Here you find calculated work function and density of states near the Fermi level for 14 films that contain tin. The method is PBEsol, and the program is Quantum ESPRESSO.

| crystal | crystal structure | film | work function (eV) | DOS within 0.2 eV of the Fermi level (states/eV per atom) |
|---|---|---|---|---|
| Si2Ge2SnC(100) | Imm2 | 7.2 Å | 4.77 | 0.275 |
| Sc3Sn(111) | Cu3Au type | 10.3 Å | 3.75 | 1.880 |
| WSnO4(100) | Cmmm | 10.2 Å | 5.15 | 0.403 |
| Ge2Sn2H(0001) | – | 14 Å, H-capped, H at the surface | 4.46 | 0.025 |
| PtSn4(001) | Ccce | 9.6 Å | 4.38 | 0.554 |
| AlCu6Sn(0001) | – | 8 Å, Al at the surface | 4.84 | 0.473 |
| Ge2Sn3Pb(010) | Imm2 | 6.7 Å | 4.51 | 0.341 |
| In3AuSn(010) | Cm | 7.0 Å | 4.14 | 0.410 |
| PdPt2Sn6(10-10) | P-3m1 | 11.8 Å | 4.43 | 0.479 |
| Ti3Sn(001) | Cmcm | 4.7 Å | 4.32 | 1.926 |
| Cu2AuSn(001) | Cmcm | 4.4 Å | 4.57 | 0.483 |
| CuAgSn(100) | I4/mmm | 4.1 Å | 4.33 | 0.517 |
| CuAu2Sn(110) | P4mm | 10.1 Å | 4.75 | 0.389 |
| Ca2GaSn(010) | Amm2 | 6.8 Å | 3.41 | 0.720 |

The density of states near the Fermi level spans from 0.025 states/eV per atom for Ge2Sn2H(0001) to 1.926 states/eV per atom for Ti3Sn(001). As a rule, a higher density of states near the Fermi level comes with a smaller work function. There may be exceptions. Take AlCu6Sn(0001) and Ge2Sn2H(0001). The density of states near the Fermi level of AlCu6Sn(0001) is higher (0.473 states/eV per atom vs. 0.025 states/eV per atom), but its work function is larger (4.84 eV vs. 4.46 eV). This goes against the trend. Split the table into two groups. The 3 crystals that contain germanium have a mean density of states near the Fermi level of 0.214 states/eV per atom. The rest have a mean of 0.749 states/eV per atom.